# Calculated c-axis Drude plasma energy and product of resistivity and mean free path of crystals of space group P6/mmm that contain boron

For each of 6 crystals of space group P6/mmm that contain boron, the workflow calculated the c-axis Drude plasma energy and product of resistivity and mean free path with PBE, using VASP. The results are collected in the following table. The structures used here were relaxed beforehand with PBEsol, a separate method from the one used for the properties.

\begin{tabular}{lrr}
\hline
crystal & c-axis Drude plasma energy (eV) & resistivity × mean free path (×10⁻¹⁶ Ω m²) \\
\hline
TaB2 & 9.5 & 5.7 \\
NbB2 & 8.8 & 6.0 \\
VB2 & 6.6 & 7.2 \\
HfB2 & 4.6 & 21.5 \\
ZrB2 & 4.3 & 22.7 \\
TiB2 & 3.4 & 22.7 \\
\hline
\end{tabular}

- The two properties tend to move in opposite directions: where the product of resistivity and mean free path is larger, the c-axis Drude plasma energy is usually lower.
- Of the crystals in the table, TaB2 has the highest c-axis Drude plasma energy, at 9.5 eV, and TiB2 the lowest c-axis Drude plasma energy, at 3.4 eV.
- The c-axis Drude plasma energy grows steadily through the series VB2 6.6 eV, NbB2 8.8 eV, TaB2 9.5 eV, where one element is replaced by the next one down its group.